# Computed elastic constant C44 and volume per atom for crystals of space group P3m1

The values in this table come from PET-OMat-S+D3(BJ) calculations in UPET 0.3.1 and cover the elastic constant C44 and volume per atom of 16 crystals of space group P3m1.

| crystal | C44 (GPa) | volume per atom (Å³) |
|---|---|---|
| Be2PI | 6 | 19.59 |
| NaLi5Sb2 | 15 | 19.84 |
| Be2AsI | 8 | 20.85 |
| Al4GaInP6 | 38 | 21.05 |
| GeSnSeS3 | 11 | 21.97 |
| Zn3CdSe2S2 | 22 | 22.40 |
| ZrHfSn3Se5S5 | 9 | 23.81 |
| Be2SbI | 15 | 23.92 |
| Ga3InSe2S2 | 10 | 24.18 |
| Zn4P2IBr | 3 | 24.33 |
| Be2BiI | 14 | 25.19 |
| Zn2Hg2TeSe2S | 15 | 26.31 |
| Al8Te4Se3S | 8 | 26.95 |
| Zn2HgTe3 | 16 | 30.41 |
| MgMnTe2 | 8 | 31.80 |
| Bi3Te2Se | 25 | 32.40 |

Sorting by volume per atom leaves the elastic constant C44 without a recognizable pattern. Replacing one element by the next heavier one in its group gives no steady trend in the elastic constant C44: Be2PI 6 GPa, Be2AsI 8 GPa, Be2SbI 15 GPa, Be2BiI 14 GPa. Be2AsI and Al4GaInP6 have nearly the same volume per atom (20.85 Å³ and 21.05 Å³) but clearly different values of the elastic constant C44 (8 GPa and 38 GPa).